### Computed elastic constant C12 and minimum optical phonon frequency across crystals of space group P3m1

The table below lists elastic constant C12 and minimum optical phonon frequency for 17 crystals of space group P3m1, all calculated at the PET-MAD-S 1.6 level with UPET.

| crystal | C12 (GPa) | min. optical phonon at Γ (cm⁻¹) |
|---|---|---|
| MgZnHgTe3 | 28.2 | 24 |
| MgCdHgS3 | 47.6 | 28 |
| Zn8Se3S5 | 51.4 | 29 |
| InAuSb2 | 43.7 | 31 |
| La2Au2GeSn | 59.5 | 31 |
| AlIn2Sb2P | 34.0 | 31 |
| Zn4Te2SeS | 39.4 | 39 |
| ScIn5N6 | 110.5 | 49 |
| Ga3SbN4 | 95.0 | 49 |
| Al6AsP5 | 47.1 | 58 |
| PdPtSbAs | 89.8 | 65 |
| Zr2TaSiC4 | 102.1 | 70 |
| Zr3WMo2N6 | 153.5 | 76 |
| AlB2AsP2 | 38.8 | 111 |
| ZrHfVN3 | 136.6 | 116 |
| NbGaN2 | 148.1 | 129 |
| HfTi2CN2 | 137.2 | 138 |

- For elastic constant C12, the range runs from 28.2 GPa for MgZnHgTe3 up to 153.5 GPa for Zr3WMo2N6.
- Where the elastic constant C12 is higher, the minimum optical phonon frequency is usually higher too.
- For La2Au2GeSn and AlB2AsP2, things go the other way: La2Au2GeSn leads in elastic constant C12 with 59.5 GPa against 38.8 GPa, but its minimum optical phonon frequency is lower, at 31 cm⁻¹ compared with 111 cm⁻¹.
- Close in elastic constant C12, at 39.4 GPa and 38.8 GPa, Zn4Te2SeS and AlB2AsP2 still lie well apart in minimum optical phonon frequency, with 39 cm⁻¹ and 111 cm⁻¹.
- Taking the 6 crystals that contain nitrogen separately, their mean elastic constant C12 is 130.2 GPa, and that of the others 52.9 GPa.